Mean nearest-neighbour distance and surface energy for a set of films with (110) faces

The following table collects the calculated mean nearest-neighbour distance and surface energy of 12 films with (110) faces. The calculations were carried out in UPET at the PET-OMAD-S level.

```
crystal        crystal structure    film  mean nearest-neighbour distance (Å)  surface energy (J/m²)
Nb2CN(110)                P4/mmm   4.4 Å                               2.1350                   1.32
TaNb3(110)                 Fm-3m   7.0 Å                               2.7653                   2.19
BSb(110)             zinc blende   9.2 Å                               2.2222                   1.30
HfGeTe4(110)              Cmc2_1  11.5 Å                               2.7306                   0.62
TaWMo2(110)              Heusler   6.7 Å                               2.6781                   3.18
LiCdAg2(110)             Heusler   6.9 Å                               2.7423                   0.84
ZrTiO4(110)                 C2/m   7.4 Å                               1.8645                   0.73
TiSnO4(110)               I4_1md   7.1 Å                               1.9063                   1.03
LaSb2(110)                  Cmce   6.7 Å                               3.0373                   0.62
MgAlAg2(110)             Heusler   9.2 Å                               2.7568                   0.87
Ta2Nb4C3(110)               C2/m  11.9 Å                               2.1369                   2.99
ZrHfC2(110)               P4/mmm   9.3 Å                               2.2556                   1.86
```

The mean nearest-neighbour distance gives no reliable indication of the surface energy in this set.